### Computed outward shift of the neighbours and defect formation energy for point defects in crystals that contain nitrogen

I've put the outward shift of the neighbours and defect formation energy of 19 point defects in crystals that contain nitrogen into the table below. The figures come from PET-OMat-S calculations run in UPET 0.3.1.

| crystal | crystal structure | defect | mean outward shift of neighbours (Å) | defect formation energy (eV) |
|---|---|---|---|---|
| GaAl3N4 | P3m1 | Al vacancy (site 2 of 3), cell of 31 atoms | 0.216 | 8.948 |
| HfIN | – | Hf vacancy, sheet, cell of 23 atoms | 0.171 | 8.716 |
| Y3Sc2InN6 | P2/m | Y vacancy (site 1 of 2), cell of 23 atoms | 0.120 | 8.639 |
| Y2ScAlN4 | R3m | Sc vacancy (site 2 of 2), cell of 47 atoms | 0.176 | 8.521 |
| Al2GaN3 | P3m1 | Al vacancy (site 1 of 4), cell of 47 atoms | 0.214 | 8.429 |
| AlGa2N3 | P3m1 | N vacancy (site 4 of 6), cell of 47 atoms | 0.015 | 4.515 |
| Sc3AlInN5 | R3m | N vacancy (site 5 of 5), cell of 29 atoms | 0.080 | 3.665 |
| HfTi3CN3 | R3m | Hf vacancy, +4.5% biaxial strain in the (0001) plane, cell of 31 atoms | 0.101 | 3.492 |
| Y3Al2GaIn2N8 | Cm | N vacancy (next to 2 Al, 1 Ga and 3 Y), cell of 31 atoms | 0.034 | 3.054 |
| HfTi3N4 | P4/mmm | N vacancy (next to 1 Hf and 5 Ti), cell of 31 atoms | 0.081 | 2.875 |
| Mg2AlIN2 | I-4m2 | N vacancy, cell of 29 atoms | 0.070 | 2.823 |
| Ti3Al2MoN2 | P3m1 | N vacancy (next to 3 Mo and 3 Ti), cell of 31 atoms | -0.013 | 2.582 |
| Al5GaAs2N4 | P3m1 | N vacancy (site 3 of 4), cell of 35 atoms | -0.203 | 2.343 |
| Ga2PN | P3m1 | P vacancy (site 2 of 3), cell of 35 atoms | -0.146 | 1.246 |
| In2PN | P-4m2 | P vacancy, cell of 31 atoms | -0.241 | 0.706 |
| In8As5N3 | I-4m2 | N vacancy (site 1 of 2), cell of 31 atoms | 0.068 | 0.211 |
| ScAlN2 | P3m1 | Sc-on-Al antisite, cell of 36 atoms | 0.138 | -0.966 |
| Ge2SiN4 | spinel | Si-on-Ge antisite, cell of 28 atoms | -0.069 | -2.387 |
| Y3ScAl4In4N12 | P3m1 | Y-on-In antisite (site 1 of 2), cell of 24 atoms | 0.027 | -4.036 |

The defect formation energy is highest for the Al vacancy in GaAl3N4, at 8.948 eV, and lowest for the Y-on-In antisite in Y3ScAl4In4N12, at -4.036 eV. In most cases a larger outward shift of the neighbours goes with a higher defect formation energy, although there are exceptions. The trend breaks down for the Sc-on-Al antisite in ScAlN2 and the N vacancy in AlGa2N3. Although the Sc-on-Al antisite in ScAlN2 has the larger outward shift of the neighbours of the two (0.138 Å and 0.015 Å), its defect formation energy is lower than that of the N vacancy in AlGa2N3 (-0.966 eV and 4.515 eV). Comparing the Y-on-In antisite in Y3ScAl4In4N12 with the N vacancy in Al5GaAs2N4 turns up another exception. The outward shift of the neighbours of the Y-on-In antisite in Y3ScAl4In4N12 is larger at 0.027 Å, against -0.203 Å for the N vacancy in Al5GaAs2N4, whereas its defect formation energy is lower, at -4.036 eV against 2.343 eV.

Each defect is neutral, and its energy is taken relative to the pure elements for the atoms exchanged.